This table gives the lattice parameter a and density of states near the Fermi level of 12 crystals with the Heusler structure, as obtained from MS2 calculations carried out in VASP.

```
crystal  a (Å)  DOS within 0.2 eV of the Fermi level (states/eV per atom)
Li2MgHg   6.52                                                       0.32
Li2MgCd   6.62                                                       0.35
In2NiSn   6.90                                                       0.51
Li2MgIn   6.65                                                       0.30
TaAlRu2   6.13                                                       0.03
NiAg2Sn   6.38                                                       0.48
CdNi2Ru   5.96                                                       0.86
ZrAlCu2   6.18                                                       0.31
LiGa2Ru   5.97                                                       0.41
NiCu2Sn   5.95                                                       0.41
ScInPt2   6.52                                                       0.43
LiIn2Pt   6.49                                                       0.23
```

We find no clear connection between the density of states near the Fermi level and the lattice parameter a for these crystals. The highest density of states near the Fermi level in the table belongs to CdNi2Ru, with 0.86 states/eV per atom, and the lowest density of states near the Fermi level to TaAlRu2, with 0.03 states/eV per atom. The 4 crystals that contain nickel have a mean density of states near the Fermi level of 0.56 states/eV per atom, compared with 0.30 states/eV per atom for the remaining crystals.